## Crystals that contain germanium: minimum direct gap and effective electron mass

I calculated the minimum direct gap and effective electron mass of 7 crystals that contain germanium with r2SCAN+rVV10, using the unnamed plane-wave code, and the values are collected in the table below. Unlike the other columns, the mean atomic mass needs no calculation. The formula determines it.

```
crystal             minimum direct gap (eV)  electron mass (mₑ)  mean atomic mass (u)
Cu2GeSe2S (Cmc2_1)                    0.336               0.075                    65
GeSe2 (P6_222)                        0.470               0.095                    77
Sc2GeTe4 (R-3m)                       1.157               1.138                    96
Sc4GeTe7 (P-3m1)                      1.204               0.659                    95
HfTa2GeO8 (Pmm2)                      1.519               0.826                    62
Y2SiGeO7 (Cm)                         5.079               0.481                    36
Si2GeO6 (C222)                        5.412               0.527                    25
```

As far as I can see, minimum direct gap tends to drop as mean atomic mass rises in this set. Compare Sc2GeTe4 with Cu2GeSe2S. The mean atomic mass of Sc2GeTe4 is 96 u, that of Cu2GeSe2S 65 u, but the minimum direct gap of Sc2GeTe4, 1.157 eV, is larger than that of Cu2GeSe2S, 0.336 eV.